The workflow computed surface energy and mean nearest-neighbour distance for 15 films with (110) faces. It used Stillinger-Weber as the method and LAMMPS 22 Jul 2025 as the program. The results are collected in the following table.

<table>
<tr><th>crystal</th><th>crystal structure</th><th>film</th><th>surface energy (J/m²)</th><th>mean nearest-neighbour distance (Å)</th></tr>
<tr><td>GaN(110)</td><td>zinc blende</td><td>9.6 Å</td><td>2.4</td><td>1.954</td></tr>
<tr><td>ZnS(110)</td><td>zinc blende</td><td>11.4 Å</td><td>1.2</td><td>2.339</td></tr>
<tr><td>Zn2CdS3(110)</td><td>Cmc2_1</td><td>5.8 Å</td><td>1.1</td><td>2.377</td></tr>
<tr><td>CdZnS2(110)</td><td>I-42d</td><td>7.9 Å</td><td>1.0</td><td>2.396</td></tr>
<tr><td>ZnSe(110)</td><td>zinc blende</td><td>17.9 Å</td><td>1.0</td><td>2.455</td></tr>
<tr><td>CdS(110)</td><td>zinc blende</td><td>8.2 Å</td><td>0.9</td><td>2.527</td></tr>
<tr><td>HgS(110)</td><td>zinc blende</td><td>14.6 Å</td><td>0.7</td><td>2.537</td></tr>
<tr><td>Cd3SeS2(110)</td><td>Cmc2_1</td><td>6.3 Å</td><td>0.9</td><td>2.544</td></tr>
<tr><td>Cd2SeS(110)</td><td>I-42d</td><td>8.4 Å</td><td>0.8</td><td>2.552</td></tr>
<tr><td>CdSe(110)</td><td>zinc blende</td><td>11.0 Å</td><td>0.8</td><td>2.620</td></tr>
<tr><td>HgSe(110)</td><td>zinc blende</td><td>8.8 Å</td><td>0.5</td><td>2.634</td></tr>
<tr><td>ZnTe(110)</td><td>zinc blende</td><td>10.9 Å</td><td>0.7</td><td>2.642</td></tr>
<tr><td>HgZnTe2(110)</td><td>I-42d</td><td>8.9 Å</td><td>0.6</td><td>2.684</td></tr>
<tr><td>HgTe(110)</td><td>zinc blende</td><td>11.5 Å</td><td>0.4</td><td>2.797</td></tr>
<tr><td>CdTe(110)</td><td>zinc blende</td><td>9.3 Å</td><td>0.6</td><td>2.817</td></tr>
</table>

Crystals with a higher surface energy mostly have a smaller mean nearest-neighbour distance. The tendency does not hold for every pair. For Cd2SeS(110), the surface energy is higher than for HgS(110) (0.8 J/m² and 0.7 J/m²), but the mean nearest-neighbour distance is larger (2.552 Å and 2.537 Å). Of the crystals in the table, 4 contain mercury. Their mean surface energy is 0.6 J/m². For the rest the mean is 1.0 J/m².